## Densities of states near the Fermi level calculated for crystals that contain titanium

For 18 crystals that contain titanium, we calculated the densities of states near the Fermi level with LDA, using Quantum ESPRESSO. The results are collected in the table below. The crystal structures had been relaxed with PBE before these calculations. The mean atomic mass is given for reference and follows from the formula, not from the calculations.

| crystal | DOS within 0.2 eV of the Fermi level (states/eV per atom) | mean atomic mass (u) |
|---|---|---|
| TiAl2 (Fddd) | 1.23 | 34 |
| ZrTi2Cr2N5 (R3m) | 1.09 | 36 |
| TiIn (P4/mmm) | 0.88 | 81 |
| Ti3CoPd2Ge3 (Amm2) | 0.78 | 70 |
| TiWMoC2 (R3m) | 0.69 | 70 |
| TiWO4 (Cmmm) | 0.62 | 49 |
| Ti2MoN3 (P-3m1) | 0.52 | 39 |
| TiCrN2 (P4/mmm) | 0.51 | 32 |
| Ti3GaN4 (Pm-3m) | 0.44 | 34 |
| HfTi2Cr2N5 (R3m) | 0.41 | 45 |
| HfTi2NbN4 (Pmm2) | 0.40 | 53 |
| Sr2TiRuO6 (P4/mmm) | 0.38 | 42 |
| TiGe2 (Fddd) | 0.38 | 64 |
| HfTi2N3 (P-3m1) | 0.36 | 53 |
| HfTi2CN2 (I4mm) | 0.33 | 52 |
| ZrHfTi2Si4 (Pm) | 0.31 | 60 |
| Ti2TaC3 (Immm) | 0.28 | 52 |
| TiNbSi4 (F222) | 0.26 | 42 |

For these crystals, knowing the mean atomic mass says little about the density of states near the Fermi level. A mean density of states near the Fermi level of 0.36 states/eV per atom is found for the 5 crystals that contain hafnium, compared with 0.62 states/eV per atom for the rest. The density of states near the Fermi level ranges from 0.26 states/eV per atom for TiNbSi4 to 1.23 states/eV per atom for TiAl2.